The table lists the density, volume per atom and formation energy of 14 crystals that contain mercury, calculated with PET-MAD-S 1.6+D3(BJ) in UPET 0.3.1.

| crystal | density (g/cm³) | volume per atom (Å³) | formation energy (eV/atom) |
|---|---|---|---|
| Mg2CdHgI8 (Pm) | 4.747 | 40.14 | -1.09 |
| CdHgCl4 (P-4m2) | 4.982 | 25.26 | -1.06 |
| CdHgBr4 (P-4m2) | 5.350 | 32.73 | -0.93 |
| Zn4HgSe2S3 (R3m) | 5.481 | 21.70 | -0.80 |
| Cd3HgS4 (Pm) | 5.488 | 25.19 | -0.71 |
| Cd3HgSe3S (Pm) | 6.047 | 27.70 | -0.64 |
| CdHgS2 (P-4m2) | 6.171 | 25.37 | -0.56 |
| Zn2CdHgTe4 (R3m) | 6.341 | 31.24 | -0.45 |
| Cd5Hg2Te6Se (Imm2) | 6.364 | 33.69 | -0.46 |
| MgHg3Te4 (P-43m) | 6.850 | 34.44 | -0.40 |
| Hg3PbTe4 (P-43m) | 7.233 | 37.86 | -0.18 |
| CdHg4Se5 (R3m) | 7.474 | 29.10 | -0.35 |
| Hg5PbSe3S3 (Cm) | 7.514 | 28.42 | -0.28 |
| Hg4Se3S (P-1) | 8.332 | 26.69 | -0.25 |

Looking at the volume per atom column, the largest value belongs to Mg2CdHgI8 (40.14 Å³) and the smallest to Zn4HgSe2S3 (21.70 Å³). Sorting by formation energy does not bring the volume per atom into any recognisable order for this set. A mean volume per atom of 25.84 Å³ is found for the 6 crystals that contain sulfur, and one of 33.06 Å³ for the others.